# Density of states near the Fermi level and mean nearest-neighbour distance of single layers

For 10 single layers, I calculated density of states near the Fermi level and mean nearest-neighbour distance with PBEsol in GPAW, and the table collects them.

\begin{tabular}{lrr}
\hline
crystal & DOS within 0.2 eV of the Fermi level (states/eV per atom) & mean nearest-neighbour distance (Å) \\
\hline
HfVTe2Se2 & 0.51 & 2.60 \\
TaWS4 & 0.41 & 2.42 \\
Fe2PCl & 0.74 & 2.31 \\
TaBrN & 1.01 & 2.27 \\
CrNiBr6 & 0.76 & 2.43 \\
HfTaTe2Se2 & 0.46 & 2.67 \\
Ta2SiTe2 & 0.28 & 2.63 \\
GeSnPbTe4 & 0.52 & 2.93 \\
NbW3O8 & 0.11 & 2.02 \\
HfNbTe2Se2 & 0.51 & 2.67 \\
\hline
\end{tabular}

The highest density of states near the Fermi level in the table belongs to TaBrN at 1.01 states/eV per atom, and the lowest to NbW3O8 at 0.11 states/eV per atom. In this table, mean nearest-neighbour distance and density of states near the Fermi level don't appear to be related in any clear way.